# Results for crystals that contain indium: basal-plane thermal expansion coefficient at 300 K, minimum optical phonon frequency and entropy at 298 K

Each of the 16 crystals that contain indium in the table was calculated with PET-OMAD-S in UPET 0.3.1, and the table gives the resulting basal-plane thermal expansion coefficient at 300 K, minimum optical phonon frequency and entropy at 298 K.

\begin{tabular}{lrrr}
\hline
crystal & basal-plane thermal expansion coefficient at 300 K (×10⁻⁶/K) & min. optical phonon at Γ (cm⁻¹) & entropy at 298 K (J/(K·mol of atoms)) \\
\hline
InTlTe2 (I4/mcm) & 33 & 22.2 & 54 \\
InAuPd2 (P-3m1) & 26 & 66.3 & 41 \\
GaInAs2 (R3m) & 3 & 43.6 & 37 \\
In2AsP (P3m1) & 5 & 45.8 & 36 \\
In3AsP2 (P3m1) & 5 & 42.8 & 35 \\
GaInAsP (R3m) & 6 & 51.5 & 33 \\
NaInS2 (R-3m) & 19 & 121.2 & 32 \\
GaInP2 (R3m) & 3 & 56.7 & 30 \\
Ga2InP3 (P3m1) & 4 & 50.5 & 29 \\
Al2InP2N (P3m1) & 4 & 69.1 & 22 \\
ScGaIn2N4 (R-3m) & 10 & 88.8 & 22 \\
InBAsN (R3m) & 5 & 106.8 & 20 \\
GaInN2 (R3m) & 5 & 101.3 & 20 \\
ScAlIn2N4 (R-3m) & 10 & 95.3 & 19 \\
InBPN (P3m1) & 6 & 121.0 & 18 \\
InBN2 (P-4m2) & 5 & 252.2 & 14 \\
\hline
\end{tabular}

There is a general tendency for a higher entropy at 298 K to go with a lower minimum optical phonon frequency. The comparison of NaInS2 with ScAlIn2N4 runs against the tendency: the entropy at 298 K of NaInS2 is higher (32 J/(K·mol of atoms) against 19 J/(K·mol of atoms)), whereas its minimum optical phonon frequency is higher (121.2 cm⁻¹ against 95.3 cm⁻¹).